Let's start with the table. It has 6 films with (100) faces, and the net spin moment per atom and surface energy for each come from calculations with PBEsol in GPAW.

| crystal | crystal structure | film | net moment per atom (μB) | surface energy (J/m²) |
|---|---|---|---|---|
| TaMnGe4(100) | C2/m | 4.1 Å | 0.5 | 1.26 |
| YMnSi(100) | P4/nmm | 3.9 Å | 0.6 | 1.80 |
| AlFeF5(100) | Immm | 7.2 Å | 0.6 | 0.62 |
| Fe2TeSe(100) | Pmmn | 7.8 Å | 0.6 | 0.64 |
| FeNi(100) | Pmmn | 6.3 Å | 1.7 | 2.69 |
| FeCo(100) | Cmmm | 6.9 Å | 2.3 | 2.92 |

- A crystal with a higher surface energy here usually also has a larger net spin moment per atom, though it isn't a strict rule.
- Not every crystal fits, though. TaMnGe4(100) has a surface energy of 1.26 J/m² against 0.62 J/m² for AlFeF5(100), but its net spin moment per atom, at 0.5 μB, is smaller than the 0.6 μB of AlFeF5(100).
- For surface energy, the two ends are FeCo(100) at 2.92 J/m² and AlFeF5(100) at 0.62 J/m².